Calculated minimum direct gaps of crystals with the rock-salt structure

Listed here are the minimum direct gaps of 6 crystals with the rock-salt structure, as obtained from rSCAN calculations run in Quantum ESPRESSO. All structures come from a preceding relaxation carried out with r2SCAN. Mind that the mean atomic mass is not calculated here. It is fixed by the chemical formula.

| crystal | mean atomic mass (u) | minimum direct gap (eV) |
|---|---|---|
| LiCl | 21.2 | 7.106 |
| CsCl | 84.2 | 5.363 |
| RbCl | 60.5 | 5.389 |
| KCl | 37.3 | 5.676 |
| AgBr | 93.9 | 3.019 |
| NaCl | 29.2 | 5.873 |

The largest minimum direct gap in the table belongs to LiCl, at 7.106 eV. The smallest belongs to AgBr, at 3.019 eV. The minimum direct gap and the mean atomic mass put these crystals in opposite orders, with no exception. Going down a group in the series LiCl 7.106 eV, NaCl 5.873 eV, KCl 5.676 eV, RbCl 5.389 eV, CsCl 5.363 eV, the minimum direct gap decreases at every step.